The table below lists the formation energy and mean nearest-neighbour distance of 12 crystals that contain titanium, all calculated at the PET-OMat-S level with UPET.

<table>
<tr><th>crystal</th><th>structure</th><th>formation energy (eV/atom)</th><th>mean nearest-neighbour distance (Å)</th></tr>
<tr><td>HfTi2N3</td><td>C2/m</td><td>-1.7785</td><td>2.15</td></tr>
<tr><td>ZrTi2N3</td><td>C2/c</td><td>-1.7450</td><td>2.14</td></tr>
<tr><td>Ti3CN2</td><td>I4/mmm</td><td>-1.5057</td><td>2.13</td></tr>
<tr><td>Ti3Mo2C2N3</td><td>R3m</td><td>-0.8812</td><td>2.13</td></tr>
<tr><td>TiSnSe2S2</td><td>Cm</td><td>-0.7263</td><td>2.50</td></tr>
<tr><td>Zr2TiNiSi4</td><td>Pm</td><td>-0.6200</td><td>2.51</td></tr>
<tr><td>Ti3VSi8</td><td>Amm2</td><td>-0.4936</td><td>2.49</td></tr>
<tr><td>HfTiSi2</td><td>R-3m</td><td>-0.4919</td><td>2.58</td></tr>
<tr><td>Ti2TaPtSi4</td><td>Pmmm</td><td>-0.4218</td><td>2.54</td></tr>
<tr><td>TiTaNb5Ru7</td><td>Amm2</td><td>-0.2789</td><td>2.66</td></tr>
<tr><td>TiTa2VSi4</td><td>P2/m</td><td>-0.1447</td><td>2.50</td></tr>
<tr><td>TiCu4W</td><td>F-43m</td><td>0.1831</td><td>2.55</td></tr>
</table>

Taken as a whole, the table shows the mean nearest-neighbour distance increasing with the formation energy, albeit not in every case. Compare TiTa2VSi4 with HfTiSi2. With -0.1447 eV/atom against -0.4919 eV/atom, TiTa2VSi4 has a higher formation energy, yet its mean nearest-neighbour distance of 2.50 Å is smaller than the 2.58 Å of HfTiSi2. Of the crystals in the table, TiCu4W has the highest formation energy, at 0.1831 eV/atom, and HfTi2N3 the lowest, at -1.7785 eV/atom.